Properties of crystals of three elements: density, formation energy and mean nearest-neighbour distance

Using SIESTA, the density, formation energy and mean nearest-neighbour distance of 18 crystals of three elements were calculated with vdW-DF-C09. The results are tabulated below.

```
crystal      structure  density (g/cm³)  formation energy (eV/atom)  mean nearest-neighbour distance (Å)
TiWO4            I-4m2            7.573                      -2.674                                 1.95
TiNF      half-Heusler            4.599                      -2.262                                 2.12
ZrAlN2           P-3m1            5.779                      -1.591                                 2.15
ZnSn5O6           P4mm            6.153                      -1.466                                 2.19
Nb7MoN8           Pmmm            8.441                      -1.340                                 2.19
MgTiS3            P4mm            2.411                      -1.233                                 2.33
Al3RhIr2        P4/mmm           11.658                      -0.982                                 2.59
CaSn3Se4         Pm-3m            5.452                      -0.962                                 3.00
HfMo3N4           Cmmm           10.442                      -0.948                                 2.17
MgSnS3             R3m            3.818                      -0.868                                 2.56
LaNi2Ge2        I4/mmm            7.820                      -0.688                                 2.55
GeSnS2              Cc            4.786                      -0.654                                 2.53
LiH2N         P4_2/ncm            1.351                      -0.654                                 1.32
YAl3P4              Cm            2.637                      -0.615                                 2.42
HgGe4S5         I4/mmm            5.443                      -0.553                                 2.65
Sn3Te2Se         P-3m1            6.287                      -0.402                                 3.10
TiCo2Sn        Heusler            8.637                      -0.387                                 2.61
SiSn4Pb3            Cm            6.505                       0.239                                 2.79
```

The largest mean nearest-neighbour distance in the table is found for Sn3Te2Se (3.10 Å), the smallest for LiH2N (1.32 Å). In general, the formation energy is higher where the mean nearest-neighbour distance is larger. Not all crystals follow this pattern. For MgTiS3, the mean nearest-neighbour distance is 2.33 Å and thus larger than the 1.32 Å of LiH2N, while the formation energy of MgTiS3 (-1.233 eV/atom) is lower than that of LiH2N (-0.654 eV/atom). Another exception is found for CaSn3Se4 and YAl3P4. Although CaSn3Se4 has the larger mean nearest-neighbour distance (3.00 Å against 2.42 Å), its formation energy of -0.962 eV/atom is lower than that of YAl3P4 (-0.615 eV/atom).